Calculated ionisation energy and band gap: films that contain hafnium

Calculated ionisation energy and band gap are given here for 12 films that contain hafnium. The method is LDA, and the program is SIESTA. The crystal structures had been relaxed beforehand with PBE.

| crystal | crystal structure | film | ionisation energy (eV) | band gap (eV) |
|---|---|---|---|---|
| HfSiO4(110) | I4_1/amd | 7.0 Å | 8.085 | 3.99 |
| HfGeO4(001) | I4_1/a | 10.6 Å | 7.751 | 3.43 |
| HfO2(100) | Pca2_1 | 5.3 Å | 7.464 | 3.91 |
| HfCdO3(001) | C2/m | 7.1 Å | 6.552 | 2.66 |
| ZrHfO4(110) | I4_1/a | 7.2 Å | 6.242 | 3.49 |
| HfAl2PbO6(11-20) | P-3m1 | 5.2 Å | 5.067 | 1.99 |
| MgHf2IN3(110) | P4/mmm | 4.5 Å | 4.821 | 0.90 |
| HfSiC2(11-20) | P6_3mc | 8.3 Å | 3.918 | 1.04 |
| CaHfPN(11-20) | R3m | 7.0 Å | 3.806 | 0.79 |
| HfC(110) | zinc blende | 3.6 Å | 3.746 | 0.73 |
| HfNbO4(010) | Pmmn | 7.2 Å | 3.703 | 0.16 |
| HfWO4(100) | P-1 | 5.0 Å | 3.591 | 0.35 |

In most pairs of crystals, the one with the higher ionisation energy also has the larger band gap. One exception is HfGeO4(001). Its ionisation energy of 7.751 eV exceeds the 7.464 eV of HfO2(100). Its band gap, 3.43 eV, is nevertheless smaller than the 3.91 eV of HfO2(100). Crystals that contain oxygen number 8. Their ionisation energy averages 6.057 eV. The rest average 4.073 eV. At 8.085 eV, HfSiO4(110) has the highest ionisation energy in the table. At the other end stands HfWO4(100), with 3.591 eV.